Point defects in crystals that contain lead: defect formation energy and outward shift of the neighbours

We calculated the defect formation energy and outward shift of the neighbours of 10 point defects in crystals that contain lead. The method was r2SCAN. The calculations ran in the unnamed code.

| crystal | crystal structure | defect | defect formation energy (eV) | mean outward shift of neighbours (Å) |
|---|---|---|---|---|
| Si2Pb3C | I-4m2 | Si vacancy, cell of 29 atoms | −0.586 | −0.3 |
| Si5Ge5Pb2 | P3m1 | Si vacancy (site 5 of 5), cell of 35 atoms | −0.280 | −0.4 |
| Ag5SnPbO6 | P312 | O vacancy, cell of 25 atoms | 1.899 | −0.1 |
| MgPbTeSe | R3m | Te-on-Pb antisite, cell of 28 atoms | 2.154 | 0.0 |
| PbSe | rock salt | Se vacancy, cell of 31 atoms | 2.566 | −0.1 |
| Pb3SeS2 | C2/m | S vacancy (site 1 of 3), cell of 35 atoms | 2.625 | −0.1 |
| CaMo2PbO8 | I-4 | Ca-on-Mo antisite (site 2 of 2), cell of 24 atoms | 4.681 | 0.5 |
| ScNbPb2O6 | Amm2 | Pb vacancy, cell of 29 atoms | 5.089 | 0.3 |
| BaNb2PbO6 | P4/mmm | O vacancy (site 2 of 2), cell of 29 atoms | 5.184 | 0.0 |
| Ba2ScPbO6 | Fm-3m | Sc vacancy, cell of 39 atoms | 15.033 | 0.1 |

As a rule, a higher defect formation energy goes with a larger outward shift of the neighbours in this table. Compare the S vacancy in Pb3SeS2 with the Te-on-Pb antisite in MgPbTeSe. The S vacancy in Pb3SeS2 has a defect formation energy of 2.625 eV, the Te-on-Pb antisite in MgPbTeSe one of 2.154 eV. Still, the S vacancy in Pb3SeS2 has a smaller outward shift of the neighbours, with −0.1 Å against 0.0 Å. The O vacancy in BaNb2PbO6 and the Ca-on-Mo antisite in CaMo2PbO8 are another exception. The O vacancy in BaNb2PbO6 has the higher defect formation energy, with 5.184 eV against 4.681 eV. Yet its outward shift of the neighbours of 0.0 Å is smaller than that of the Ca-on-Mo antisite in CaMo2PbO8, which is 0.5 Å. The Sc vacancy in Ba2ScPbO6 has the highest defect formation energy, with 15.033 eV. The Si vacancy in Si2Pb3C has the lowest, with −0.586 eV.

The defects are neutral. Their energies are for atoms exchanged with the pure elements.